**Values of volume per atom and elastic constant C13 for crystals of three elements**

The following table covers 9 crystals of three elements. It shows their calculated volume per atom and elastic constant C13, obtained with PBEsol in VASP 6.6.1.

| crystal | volume per atom (Å³) | C13 (GPa) |
|---|---|---|
| YVO4 (I4_1/amd) | 13.15 | 87 |
| GeSnS2 (P4/mmm) | 21.47 | 14 |
| Al3AsP2 (P3m1) | 21.25 | 44 |
| Ti2CuAu (P4mm) | 15.12 | 126 |
| Li3BrCl2 (I4/mmm) | 17.48 | 19 |
| Zr3CN (R-3) | 14.59 | 121 |
| AlNiCu (P3m1) | 12.06 | 96 |
| MgZn2Se3 (P-3m1) | 19.01 | 47 |
| HgPbO2 (R-3m) | 20.44 | 64 |

Compare the columns for elastic constant C13 and volume per atom. Where the elastic constant C13 is higher, the volume per atom is mostly smaller. The tendency does not hold everywhere. Take Ti2CuAu and YVO4. The elastic constant C13 of Ti2CuAu is 126 GPa and that of YVO4 is 87 GPa, so Ti2CuAu has the higher elastic constant C13. Even so, the volume per atom of Ti2CuAu is larger than that of YVO4, 15.12 Å³ compared with 13.15 Å³. HgPbO2 and Li3BrCl2 also go against the tendency. With 64 GPa, the elastic constant C13 of HgPbO2 is higher than the 19 GPa of Li3BrCl2. Its volume per atom, however, is larger, at 20.44 Å³ compared with 17.48 Å³. Ti2CuAu has the highest elastic constant C13 in the table, 126 GPa. At the other end, GeSnS2 has the lowest elastic constant C13, 14 GPa.